## Volume per atom and density of states near the Fermi level across crystals of space group R-3m that contain nitrogen

Let's start with the table. It has 11 crystals of space group R-3m that contain nitrogen, and the volume per atom and density of states near the Fermi level for each come from calculations with PBEsol in Quantum ESPRESSO 7.5.

```
crystal,volume per atom (Å³),DOS within 0.2 eV of the Fermi level (states/eV per atom)
ZrHf3N4,11.5,0.30
Zr4CN3,12.0,0.30
Nb4CN3,10.7,0.42
Ti4CN3,9.4,0.36
Hf2V3N5,9.6,0.66
Hf4CN3,11.6,0.27
Zr4HfN5,11.7,0.32
Ga2PN,12.8,0.27
TiMo4N5,9.7,0.60
Zr2HfV2N5,10.4,0.50
Zr2Hf2TiN5,11.2,0.36
```

Among these crystals, Ga2PN has the largest volume per atom, 12.8 Å³, while Ti4CN3 has the smallest, 9.4 Å³. If you sort by density of states near the Fermi level, the volume per atom mostly goes down, so a higher density of states near the Fermi level tends to come with a smaller volume per atom. Against the trend, Zr2HfV2N5 has a higher density of states near the Fermi level than Ti4CN3, 0.50 states/eV per atom against 0.36 states/eV per atom, and a volume per atom that is larger, 10.4 Å³ against 9.4 Å³. Take Ti4CN3 9.4 Å³, Zr4CN3 12.0 Å³, Hf4CN3 11.6 Å³. Only one element changes, down the group, and the volume per atom shows no steady rise or fall. Averaged over the 3 crystals that contain titanium, the volume per atom is 10.1 Å³, while the others come to 11.3 Å³.